The table lists the band gaps of 10 crystals that contain tin, calculated with HSE06 in VASP 6.6.1. Structural relaxation preceded these calculations and used PBEsol. The mean atomic mass is not a calculated result but follows from the formula.

| crystal | structure | mean atomic mass (u) | band gap (eV) |
|---|---|---|---|
| HfSiSn2O8 | Pmmm | 48 | 3.389 |
| SnO2 | P6_222 | 50 | 3.661 |
| GeSn2N4 | P2_1/m | 52 | 1.899 |
| SrHfTiSnO6 | F-43m | 53 | 3.513 |
| Si4Ge3Sn | Pm | 56 | 0.600 |
| NaSn2BiO6 | P4/mmm | 57 | 3.478 |
| Sn3N4 | P31c | 59 | 1.569 |
| HfGeSn4N8 | Pm | 60 | 1.645 |
| SnC | wurtzite | 65 | 1.890 |
| Sn6SeS5 | Amm2 | 79 | 0.351 |

The largest band gap is found for SnO2 and the smallest for Sn6SeS5, with 3.661 eV and 0.351 eV. In most cases, a crystal with a higher mean atomic mass has a smaller band gap.

SnC has a higher mean atomic mass than Si4Ge3Sn (65 u against 56 u). Its band gap, at 1.890 eV, is nevertheless larger than the 0.600 eV of Si4Ge3Sn. A further exception: SrHfTiSnO6 has a higher mean atomic mass than HfSiSn2O8 (53 u against 48 u), while the band gap of SrHfTiSnO6 (3.513 eV) is larger than that of HfSiSn2O8 (3.389 eV). With almost equal mean atomic mass, 56 u for Si4Ge3Sn and 57 u for NaSn2BiO6, the two differ clearly in band gap: 0.600 eV against 3.478 eV.